Computed band gaps of crystals that contain caesium

For 14 crystals that contain caesium, band gaps were calculated with WC in GPAW. The table sums up what came out. We did not relax the structures in this step. That had already been done with r2SCAN. The mean atomic mass in the table is not a calculated result. It follows directly from the formula.

```
crystal,structure,mean atomic mass (u),band gap (eV)
CsCd4P3,P4/mmm,84.43,0.414
CsSnICl2,P4/mmm,89.88,0.325
CsPbCl3,cubic perovskite,89.29,1.898
CsSnI3,cubic perovskite,126.46,0.316
CsAu3S2,P-3m1,131.32,2.036
CsInMo2O8,P-3m1,47.30,4.109
CsMg4P3,P4/mmm,40.38,1.259
CsAsTe2,P4/mbm,115.76,0.000
Cs2HgPbBr6,P4/mmm,115.30,0.000
Cs2TeBrF6,Fm-3m,58.73,0.000
CsSnCl3,cubic perovskite,71.59,0.726
Cs2Te3,Cmc2_1,129.72,0.528
Cs2MnTe2,Ibam,115.19,1.049
Cs2Se,Fdd2,114.93,1.840
```

There is no obvious pattern connecting band gap with mean atomic mass in the table.

One thing to remember: calculated with WC, band gaps are usually smaller than measured. Keep in mind that these calculations cannot show whether all of these crystals can be made. Some of them exist only on paper.